The 7 crystals that contain indium in the table are listed with their volume per atom and density. These were obtained from calculations with HSE06 in the unnamed code. The mean atomic mass is not a calculated result. It follows from the formula.

```
crystal             volume per atom (Å³)  mean atomic mass (u)  density (g/cm³)
In2BiSb (P-4m2)                    36.88                   140            6.307
InSb (zinc blende)                 35.27                   118            5.569
InAs (zinc blende)                 28.48                    95            5.532
InAs (wurtzite)                    28.53                    95            5.522
AlIn (P6/mmm)                      22.63                    71            5.203
InP (zinc blende)                  25.70                    73            4.711
Al2InAs3 (Imm2)                    24.55                    66            4.436
```

- In most cases, a crystal whose density is higher also has a higher mean atomic mass.
- Compare AlIn with InP: the density is 5.203 g/cm³ and 4.711 g/cm³, so AlIn has the higher density. The mean atomic mass of AlIn (71 u) is nevertheless lower than that of InP (73 u).
- Density equals mean atomic mass over volume per atom. For InP the mean atomic mass is larger than for AlIn, but the volume per atom is also larger, 25.70 Å³ against 22.63 Å³, and by a greater factor. Hence InP is the less dense crystal.
- The values InP 4.711 g/cm³, InAs (zinc blende) 5.532 g/cm³, InSb 5.569 g/cm³ show the density rising at every step down the group.
- The highest density belongs to In2BiSb (6.307 g/cm³), the lowest density to Al2InAs3 (4.436 g/cm³).